### Band gaps across a set of crystals of four elements

For 15 crystals of four elements, the table gives band gaps as calculated with r2SCAN+D3(BJ)-ATM in the unnamed plane-wave code. All structures come from an earlier relaxation with PBEsol, a different method. The column of mean atomic mass follows from the formula alone.

| crystal | structure | mean atomic mass (u) | band gap (eV) |
|---|---|---|---|
| Sc2AlInN4 | Cm | 35.97 | 1.7 |
| Ti2PtIrSi4 | Pm | 74.42 | 0.0 |
| Sc2GaInO6 | R3 | 37.04 | 4.4 |
| MgZn6CdO8 | Cm | 41.06 | 1.3 |
| SrCaSbI | Pmmm | 94.09 | 0.0 |
| ZrHf2Sn3N8 | P1 | 65.46 | 1.5 |
| HfSi4GeN8 | Pm | 33.97 | 3.4 |
| HfTa2Nb2N5 | I4mm | 79.62 | 0.0 |
| LaScNb2O8 | Cm | 41.47 | 3.4 |
| LaScTa2O8 | Cm | 56.15 | 3.9 |
| SrCaPI | Pmm2 | 71.39 | 1.1 |
| MgZnHgTe3 | Imm2 | 112.18 | 1.2 |
| Cs3KI2Br2 | R-3m | 106.43 | 4.5 |
| BaScIO2 | Cmcm | 68.24 | 3.6 |
| Cs3RbI2Br2 | R-3m | 112.23 | 4.5 |

Comparing the band gap with the mean atomic mass row by row gives no clear pattern. A mean band gap of 3.4 eV belongs to the 5 crystals that contain scandium. For the remaining crystals it is 1.8 eV.